## Crystals that contain platinum: computed maximum zone-centre phonon frequency without LO shift, Young's modulus and transverse speed of sound

We calculated the maximum zone-centre phonon frequency without LO shift, Young's modulus and transverse speed of sound of 10 crystals that contain platinum. The method was PET-OMat-S, and the program was UPET. The results are in the table. We did not calculate the mean atomic mass. We read it off the chemical formula.

```
crystal      structure  max. phonon at Γ, no LO shift (cm⁻¹)  Young's modulus (GPa)  transverse speed of sound (km/s)  mean atomic mass (u)
CoPtSi4         P4/mmm                                   388                  127.0                             2.577                    61
Fe9CoPt2        P4/mmm                                   277                  163.2                             2.417                    79
Fe6Co6NiPt        P4mm                                   277                  167.6                             2.563                    67
Co2Pd5Pt        P4/mmm                                   212                  175.2                             2.341                   106
Mn2Co3Pt3         Pmm2                                   248                  185.2                             2.418                   109
MnFe4Pd3Pt2         Pm                                   236                  187.6                             2.488                    99
HfCoPtSi2         Cmme                                   541                  207.5                             2.671                    98
Ni2PtIrSi4          Pm                                   406                  217.5                             2.980                    77
NiPtMo2           Pmmm                                   224                  266.8                             2.808                   111
Co2PtIr           C2/m                                   237                  287.1                             2.712                   126
```

Young's modulus and transverse speed of sound tended to rise together. A higher Young's modulus usually came with a higher transverse speed of sound. An exception appeared with Co2Pd5Pt. Its Young's modulus of 175.2 GPa exceeded the 127.0 GPa of CoPtSi4. Its transverse speed of sound of 2.341 km/s was nonetheless lower than that of CoPtSi4, which was 2.577 km/s.

The 3 crystals that contain nickel had a mean transverse speed of sound of 2.784 km/s. The others averaged 2.518 km/s. Of all the crystals, Ni2PtIrSi4 reached the highest transverse speed of sound: 2.980 km/s. Co2Pd5Pt had the lowest transverse speed of sound: 2.341 km/s.